For 10 crystals of three elements, the table gives the net spin moment per atom outside the frozen 4f shells and formation energy. These are calculated values, obtained with PBE in VASP 6.6.1. Unlike the other columns, the mean atomic mass comes from the formula alone and needs no calculation.

| crystal | structure | mean atomic mass (u) | net moment per atom, without frozen 4f (μB) | formation energy (eV/atom) |
|---|---|---|---|---|
| Nd2Mn5B4 | Pbam | 55.1 | 0.638 | 0.010 |
| Tb6InCo2 | Immm | 131.8 | 0.000 | -0.258 |
| SmVP4 | Pbam | 54.2 | 0.000 | -0.527 |
| Tm2CrB2 | Pnma | 82.3 | 0.262 | 0.033 |
| Pr2MgNi9 | R3m | 69.5 | 0.141 | -0.281 |
| Pr2Mn3Ge2 | Pmma | 84.6 | 0.892 | -0.255 |
| DyAl10Fe2 | Cmcm | 41.8 | 0.000 | -0.355 |
| Nd2Ni3Si2 | P2_1/c | 74.4 | 0.000 | -0.674 |
| Tm2Ga3Co6 | R-3c | 81.9 | 0.577 | -0.214 |
| Sm2NiSi4 | Cmcm | 67.4 | 0.000 | -0.505 |

The formation energy barely separates Tb6InCo2 from Pr2Mn3Ge2, -0.258 eV/atom against -0.255 eV/atom, while the net spin moment per atom outside the frozen 4f shells does: 0.000 μB for Tb6InCo2 and 0.892 μB for Pr2Mn3Ge2. Looking down the table, you will see that a larger net spin moment per atom outside the frozen 4f shells mostly comes with a higher formation energy, although not in every case. Tm2CrB2 runs against this trend. Its formation energy is higher than that of Pr2Mn3Ge2 (0.033 eV/atom against -0.255 eV/atom), yet its net spin moment per atom outside the frozen 4f shells is smaller (0.262 μB against 0.892 μB).